**Band gaps of crystals of space group P3m1**

For this part of the report we calculated the band gaps of 17 crystals of space group P3m1 using PBE0@PBE in GPAW, and the results are collected in the table. The structures we used were relaxed beforehand with a different method, rev-vdW-DF2. The mean atomic mass column is simply worked out from each formula.

\begin{tabular}{lrr}
\hline
crystal & mean atomic mass (u) & band gap (eV) \\
\hline
PtSnSe2S2 & 89.3 & 1.237 \\
ZrPbS4 & 71.1 & 1.507 \\
GeBi3SbS7 & 87.1 & 1.535 \\
HfPtSe2S2 & 99.3 & 1.642 \\
AlInTeSe & 87.1 & 1.724 \\
WMo2Te6 & 126.8 & 1.841 \\
HfSnSeS3 & 78.7 & 1.863 \\
WMo2O6 & 52.4 & 1.877 \\
Sn2SeS3 & 68.8 & 1.940 \\
ZrHfSeS3 & 74.1 & 1.985 \\
Zr2SeS3 & 59.6 & 2.013 \\
WMo2Se6 & 94.4 & 2.025 \\
HfSeS & 96.5 & 2.041 \\
WMo2S6 & 63.1 & 2.100 \\
SnSeS & 76.6 & 2.102 \\
ZrSnS4 & 56.4 & 2.527 \\
CdPb2Br6 & 111.8 & 3.849 \\
\hline
\end{tabular}

For these crystals, the mean atomic mass does not follow the band gap in any obvious way.